Films that contain caesium: calculated electron affinity, band gap and ionisation energy

Here we give the electron affinity, band gap and ionisation energy for 6 films that contain caesium. These are calculated values, obtained with PBEsol in SIESTA 5.4.2. The crystal structures used here had been relaxed beforehand with PBE.

| crystal | crystal structure | film | electron affinity (eV) | band gap (eV) | ionisation energy (eV) |
|---|---|---|---|---|---|
| CsKPtBr3Cl3(11-20) | R3m | 15.0 Å | 5.02 | 1.496 | 6.51 |
| Cs2PtI3Cl3(11-20) | R3m | 4.0 Å | 4.14 | 1.472 | 5.61 |
| CsNaAu2(110) | P4/mmm | 5.6 Å | 2.79 | 0.295 | 3.08 |
| CsGaS2(001) | C2/c | 8.3 Å | 2.25 | 2.722 | 4.97 |
| CsTlICl(110) | P4mm | 7.0 Å | 1.58 | 3.367 | 4.95 |
| CsMgCl3(11-20) | P6_3/mmc | 7.5 Å | 1.40 | 5.246 | 6.64 |

In this set, a larger electron affinity generally comes with a smaller band gap, although the relation is not strict. Compare CsKPtBr3Cl3(11-20) and CsNaAu2(110). The electron affinity of CsKPtBr3Cl3(11-20) (5.02 eV) is larger than that of CsNaAu2(110) (2.79 eV), but the band gap of CsKPtBr3Cl3(11-20) (1.496 eV) is larger than that of CsNaAu2(110) (0.295 eV). The largest band gap in the table, 5.246 eV, is found for CsMgCl3(11-20). At the other end, CsNaAu2(110) has the smallest band gap, 0.295 eV.